We calculated gap between filled and empty levels, defect formation energy and maximum shift of a host atom for 10 point defects in crystals that contain chlorine. The method was r2SCAN. The program was the unnamed code. The results are listed below.

| crystal | crystal structure | defect | gap between filled and empty levels (eV) | defect formation energy (eV) | max. shift of a host atom (Å) |
|---|---|---|---|---|---|
| CsCl | CsCl type | F interstitial, cell of 33 atoms | 1.153 | -0.570 | 0.4 |
| SrCl2 | fluorite | Cl vacancy, cell of 23 atoms | 0.823 | 0.572 | 0.0 |
| Ag4Br3Cl | Pm-3m | Cl interstitial, cell of 33 atoms | 0.000 | 0.671 | 1.0 |
| TlCl | rock salt | Cl vacancy, cell of 31 atoms | 0.000 | 1.179 | 0.1 |
| KCl | Immm | K vacancy, −1% biaxial strain in the (110) plane, cell of 31 atoms | 0.000 | 1.389 | 0.1 |
| Cs4TlCl5 | I4 | Tl interstitial, cell of 41 atoms | 1.018 | 1.493 | 1.5 |
| Na3ClO | Pm-3m | Li interstitial, cell of 41 atoms | 0.000 | 2.142 | 0.5 |
| ThCl4 | I4_1/amd | H interstitial, cell of 31 atoms | 0.117 | 2.837 | 0.2 |
| LiH3C3N3ClO3 | R3m | O vacancy, cell of 27 atoms | 3.823 | 4.336 | 0.2 |
| LaCl3 | P6_3/m | La vacancy, cell of 23 atoms | 0.000 | 14.179 | 0.2 |

The maximum shift of a host atom ranges from 0.0 Å for the Cl vacancy in SrCl2 to 1.5 Å for the Tl interstitial in Cs4TlCl5. Knowing the maximum shift of a host atom of a crystal here says little about its gap between filled and empty levels. All defects are neutral. Their energies refer to atoms exchanged with the pure elements.